**A comparison of distance to the site's neighbours and change in volume per atom in point defects in crystals that contain phosphorus**

The table below lists the distance to the site's neighbours and change in volume per atom of 7 point defects in crystals that contain phosphorus. All values were calculated with MACE-MPA-0 in MACE 0.3.16.

| crystal | crystal structure | defect | mean distance to neighbours (Å) | change in volume (%) |
|---|---|---|---|---|
| SrIn2P2 | P6_3/mmc | Ba-doped, cell of 30 atoms | 3.15 | 1.19 |
| AlGaInSb2P | C222_1 | Pb-doped, cell of 24 atoms | 2.90 | 2.73 |
| CdSnP2 | R3m | 12.5% Te | 2.83 | 3.59 |
| Ga2InAs2P | P3m1 | 25% Se | 2.71 | 0.93 |
| LiZnP | half-Heusler | 12.5% Ga | 2.49 | 0.26 |
| CuPN2 | I-42d | Pd-doped, cell of 64 atoms | 2.29 | 0.83 |
| Al2PN | P3m1 | 5.56% Cd | 2.19 | 0.74 |

There is a general tendency for the change in volume per atom and the distance to the site's neighbours to rise together, so a larger change in volume per atom usually comes with a larger distance to the site's neighbours. CdSnP2 with 12.5% Te departs from this tendency: its change in volume per atom is larger than that of Ba-doped SrIn2P2 (3.59 % against 1.19 %), yet its distance to the site's neighbours is smaller (2.83 Å against 3.15 Å). The largest change in volume per atom is found for CdSnP2 with 12.5% Te and the smallest for LiZnP with 12.5% Ga, with values of 3.59 % and 0.26 %.